This entry holds the change in volume per atom, maximum gap near the Fermi level and distance to the site's neighbours of 8 point defects in crystals that contain phosphorus, as calculated with PBEsol in VASP.

```
crystal      crystal structure                                           defect  change in volume (%)  max. gap near the Fermi level (eV)  mean distance to neighbours (Å)
Al4Ga3As5P2                 Cm                                           25% Sn                  4.15                                0.80                           2.6603
Al5InP6                   C222                       Ge-doped, cell of 24 atoms                  1.17                                0.82                           2.4914
Ga5As3P2                   R3m                       Cd-doped, cell of 30 atoms                  1.15                                0.71                           2.5305
Ga2AsP                   P-4m2                                         12.5% Se                  0.94                                0.93                           2.5319
GaInP2                   P-4m2                        S-doped, cell of 32 atoms                  0.93                                0.76                           2.5396
CaCd2P2                  P-3m1                                          8.33% S                  0.64                                0.71                           2.8560
Al2SbP                     R3m                       Si-doped, cell of 28 atoms                 -2.17                                0.24                           2.4093
GaAlP2                      Cm  25% Ni, +0.8% biaxial strain in the (001) plane                 -2.28                                0.55                           2.2070
```

In most pairs of crystals, the one with the larger maximum gap near the Fermi level also has the larger change in volume per atom. Compare Ga2AsP with 12.5% Se and Al4Ga3As5P2 with 25% Sn: maximum gap near the Fermi level 0.93 eV and 0.80 eV, change in volume per atom 0.94 % and 4.15 %. Here the crystal with the larger maximum gap near the Fermi level has the smaller change in volume per atom, against the trend. The largest change in volume per atom in the table belongs to Al4Ga3As5P2 with 25% Sn (4.15 %), the smallest to GaAlP2 with 25% Ni (-2.28 %).